# Reading a table of outward shift of the neighbours and maximum shift of a host atom for point defects in crystals that contain nickel

Here we look at 11 point defects in crystals that contain nickel. For each one, the outward shift of the neighbours and maximum shift of a host atom were computed with PBEsol, using the unnamed code, and the results are collected in the table.

| crystal | crystal structure | defect | mean outward shift of neighbours (Å) | max. shift of a host atom (Å) |
|---|---|---|---|---|
| NiPtSi2 | Pmc2_1 | Pt-on-Ni antisite, cell of 32 atoms | 0.07 | 0.12 |
| Fe8Co3Ni | Pm-3m | Ni-on-Co antisite, cell of 24 atoms | 0.01 | 0.01 |
| Al3CoNi2 | P-3m1 | Ni-on-Al antisite (next to 2 Co and 6 Ni), cell of 36 atoms | 0.01 | 0.05 |
| MnNiF4 | Cmmm | F vacancy (next to 1 Mn and 2 Ni), cell of 23 atoms | 0.00 | 0.10 |
| Al4CoNiPt2 | Amm2 | Co-on-Al antisite (site 1 of 2), +1.5% biaxial strain in the (001) plane, cell of 32 atoms | -0.01 | 0.12 |
| FeCo2Ni | P3m1 | Co vacancy (next to 9 Co and 3 Fe), cell of 35 atoms | -0.02 | 0.04 |
| MnZnNi6 | P4/mmm | Ni vacancy (site 1 of 2), cell of 31 atoms | -0.02 | 0.07 |
| NiRuSiGe | P2_1 | Si-on-Ge antisite, cell of 32 atoms | -0.03 | 0.07 |
| TiAl2NiCu4 | Pmmm | Ni-on-Al antisite (next to 2 Al, 8 Cu and 2 Ti), cell of 32 atoms | -0.04 | 0.12 |
| CoNi3Si4 | Pm | Ni vacancy (site 2 of 3), cell of 31 atoms | -0.05 | 0.21 |
| CoNiSi4 | P4/mmm | Ni vacancy, cell of 23 atoms | -0.06 | 0.06 |

For outward shift of the neighbours, the table runs from -0.06 Å for the Ni vacancy in CoNiSi4 up to 0.07 Å for the Pt-on-Ni antisite in NiPtSi2. It is worth checking whether outward shift of the neighbours and maximum shift of a host atom are related. In this table they show no clear connection.